Using r2SCAN in the unnamed plane-wave code, we calculated the minimum direct gap, maximum zone-centre phonon frequency without LO shift and formation energy of 10 crystals that contain selenium, and the results are listed below.

```
crystal        structure  minimum direct gap (eV)  max. phonon at Γ, no LO shift (cm⁻¹)  formation energy (eV/atom)
Sr2Li2SeSF2         P4mm                      3.9                                   449                     -2.7600
BaAgSeF           P4/nmm                      1.8                                   268                     -2.2811
MgZn3SeS3           P3m1                      2.2                                   382                     -1.1106
Al2Se2S             Imm2                      2.7                                   491                     -1.0867
CdPb2SeS2          P-3m1                      1.1                                   245                     -0.6758
AlPSe2S2              C2                      2.1                                   532                     -0.5903
AlGaCu2Te2Se2         C2                      0.9                                   329                     -0.4997
Zn2PbTe2Se            Cm                      1.2                                   199                     -0.4880
ZnAg2SnSe3S           Cm                      0.2                                   312                     -0.4383
ZnCu2GeTe2Se2         P1                      0.3                                   238                     -0.3223
```

The highest formation energy in the table belongs to ZnCu2GeTe2Se2 (-0.3223 eV/atom). The lowest formation energy belongs to Sr2Li2SeSF2 (-2.7600 eV/atom). On the whole, formation energy and minimum direct gap pull in opposite directions here: where the formation energy is higher, the minimum direct gap is usually smaller. Exceptions exist. Take Al2Se2S: its formation energy, -1.0867 eV/atom, is higher than that of BaAgSeF, -2.2811 eV/atom. Yet its minimum direct gap, 2.7 eV, is larger than that of BaAgSeF, 1.8 eV.